Calculations with vdW-DF-cx in SIESTA provided the band gap and effective hole mass of 6 crystals of four elements, which are summarized in the table below. Before these calculations, all structures were relaxed with rev-vdW-DF2. Unlike the other columns, the mean atomic mass is taken from the formula and not from the calculations.

```
crystal,structure,band gap (eV),mean atomic mass (u),hole mass (mₑ)
W2Mo2Te7Se,P3m1,0.5,128,1.297
VPb3PO8,R3m,3.1,64,1.797
SnPbSeS,Pm,0.7,109,0.376
ScGe2SbTe5,P3m1,0.4,106,0.109
MgGe2Sn3O6,P4mm,1.3,52,1.392
WMo3Te6Se2,Cm,0.7,116,1.764
```

Among these crystals, VPb3PO8 has the largest effective hole mass (1.797 mₑ), while ScGe2SbTe5 has the smallest (0.109 mₑ). The band gap and the effective hole mass tend to rise together: a larger band gap usually comes with a larger effective hole mass. Against this trend, SnPbSeS has a larger band gap than W2Mo2Te7Se (0.7 eV versus 0.5 eV), and still the effective hole mass of SnPbSeS is smaller: 0.376 mₑ against 1.297 mₑ.